A table of work function and density of states near the Fermi level for films that contain gold

The table lists the work function and density of states near the Fermi level of 8 films that contain gold, which I calculated with LDA in Quantum ESPRESSO. The crystal structures had been relaxed with PBEsol before these calculations.

\begin{tabular}{lrrrr}
\hline
crystal & crystal structure & film & work function (eV) & DOS within 0.2 eV of the Fermi level (states/eV per atom) \\
\hline
Cu2Au(110) & – & 8 Å, Au at the surface & 5.35 & 0.323 \\
InAu3(100) & Pmmn & 9.4 Å & 5.18 & 0.371 \\
BeAu(001) & P2\_13 & 7.0 Å & 5.15 & 0.311 \\
CuAu(100) & Pmmn & 8.4 Å & 5.14 & 0.329 \\
NiAuSn(001) & – & 12 Å, Sn at the surface & 4.73 & 0.681 \\
Al2Au(111) & antifluorite & 17.3 Å & 4.59 & 0.415 \\
Y3Mg3Tl2Au(10-10) & – & 13 Å, Au at the surface & 3.29 & 0.486 \\
LaAu(110) & – & 10 Å, La at the surface & 3.09 & 0.923 \\
\hline
\end{tabular}

Of all entries, LaAu(110) shows the highest density of states near the Fermi level, at 0.923 states/eV per atom, while the lowest density of states near the Fermi level belongs to BeAu(001), at 0.311 states/eV per atom. Broadly, the work function falls as the density of states near the Fermi level rises across the table, though not in every case. An exception to this tendency: Cu2Au(110) has a density of states near the Fermi level of 0.323 states/eV per atom, above the 0.311 states/eV per atom of BeAu(001), but its work function (5.35 eV) is larger than that of BeAu(001) (5.15 eV).